### Table of crystals of space group Pmmm with density of states near the Fermi level and formation energy

The table lists density of states near the Fermi level and formation energy for 7 crystals of space group Pmmm. We compute all values with PBEsol in VASP 6.6.1.

```
crystal     DOS within 0.2 eV of the Fermi level (states/eV per atom)  formation energy (eV/atom)
Ge3SnS4                                                           0.0                      -0.296
TaNbMo2Si4                                                        0.6                      -0.223
Ga3Pb5                                                            0.5                       0.068
CoPdPtW                                                           1.4                       0.023
ZnGaCu                                                            0.3                       0.001
ZnGeB4                                                            0.2                       0.417
CaZrAsBr                                                          0.7                      -0.956
```

ZnGeB4 has the highest formation energy in the table, at 0.417 eV/atom, and CaZrAsBr the lowest, at -0.956 eV/atom. For this set, knowing the density of states near the Fermi level tells us little about the formation energy.